## Crystals that contain iron: calculated mean nearest-neighbour distance and density

We calculated the mean nearest-neighbour distance and density of 20 crystals that contain iron with PBEsol as implemented in VASP, and the table that follows reports the values obtained.

| crystal | mean nearest-neighbour distance (Å) | density (g/cm³) |
|---|---|---|
| Li2FeO3 (C2/m) | 1.922 | 4.1 |
| GaIn2FeS6 (P-6m2) | 2.386 | 4.6 |
| NbFeO4 (P2/c) | 1.912 | 5.5 |
| CaLa2FeO6 (R-3) | 2.019 | 6.2 |
| FeCoSi2 (P2_1) | 2.276 | 6.6 |
| Al3Fe4Ni (Cmmm) | 2.415 | 6.8 |
| CaHfFe2O6 (R32) | 1.962 | 7.0 |
| TiFeCo2 (Heusler) | 2.481 | 7.8 |
| FeSbI (Pmn2_1) | 2.515 | 8.0 |
| VFeSb (half-Heusler) | 2.478 | 8.1 |
| Fe3Ni (P4/mmm) | 2.433 | 8.5 |
| Fe7Co5Ni2 (P2/m) | 2.407 | 8.7 |
| FeCo (CsCl type) | 2.424 | 8.7 |
| Fe3Cu (Cu3Au type) | 2.486 | 8.8 |
| GaFeCo2 (Heusler) | 2.440 | 9.0 |
| Fe3CoNi8 (Pmmm) | 2.449 | 9.1 |
| Fe2Co3Ni3 (Pmmm) | 2.448 | 9.1 |
| MnFe3CoPd3 (P-4m2) | 2.561 | 9.7 |
| Fe3CoPd2 (P3m1) | 2.520 | 9.7 |
| Fe2Pd9Pt (P4/mmm) | 2.677 | 12.3 |

The calculated density reaches its largest value for Fe2Pd9Pt, namely 12.3 g/cm³, and its smallest for Li2FeO3, namely 4.1 g/cm³. On the whole, the mean nearest-neighbour distance is larger where the density is higher, even if not every pair of crystals follows this pattern. Not all crystals follow the trend, as GaFeCo2 and FeSbI show. The density is higher for GaFeCo2 (9.0 g/cm³ versus 8.0 g/cm³), but the mean nearest-neighbour distance of GaFeCo2, 2.440 Å, is smaller than that of FeSbI, 2.515 Å. Calculations of this kind do not show whether all of these crystals can actually be made, and some of them exist only on paper.